# Computed elastic constant C11, longitudinal speed of sound and mean nearest-neighbour distance of crystals of space group P4/mmm

The following 11 crystals of space group P4/mmm were calculated with MACE-MPA-0 in MACE, and the table reports their elastic constant C11, longitudinal speed of sound and mean nearest-neighbour distance. The mean atomic mass column follows from the formula of each crystal and is included for reference.

| crystal | C11 (GPa) | longitudinal speed of sound (km/s) | mean atomic mass (u) | mean nearest-neighbour distance (Å) |
|---|---|---|---|---|
| NaLaRu2O6 | 235 | 6.21 | 46 | 2.13 |
| HfAl2PbO6 | 287 | 6.02 | 54 | 2.00 |
| AlCuPt6 | 277 | 4.26 | 158 | 2.75 |
| Hf2VCo | 199 | 4.12 | 117 | 2.77 |
| Ti2ZnNi | 149 | 5.19 | 55 | 2.64 |
| TiTaCo2 | 242 | 4.55 | 87 | 2.62 |
| TaCrC2 | 498 | 6.81 | 64 | 2.15 |
| ScAlN2 | 461 | 10.28 | 25 | 2.17 |
| Ba2NbAsO6 | 229 | 5.72 | 54 | 2.20 |
| VMoC2 | 567 | 8.86 | 43 | 2.14 |
| Co2PdIrSi8 | 227 | 5.84 | 53 | 2.35 |

The highest longitudinal speed of sound in the table belongs to ScAlN2 (10.28 km/s), and the lowest to Hf2VCo (4.12 km/s). Crystals with a higher longitudinal speed of sound tend to have a lower mean atomic mass, although the trend is not without exceptions. One departure concerns TaCrC2 and Co2PdIrSi8. The longitudinal speed of sound is 6.81 km/s for TaCrC2 and 5.84 km/s for Co2PdIrSi8, while the mean atomic mass is 64 u and 53 u respectively, so the mean atomic mass of TaCrC2 is higher despite the higher longitudinal speed of sound. The 3 crystals that contain cobalt have a mean longitudinal speed of sound of 4.84 km/s, compared with 6.67 km/s for the others.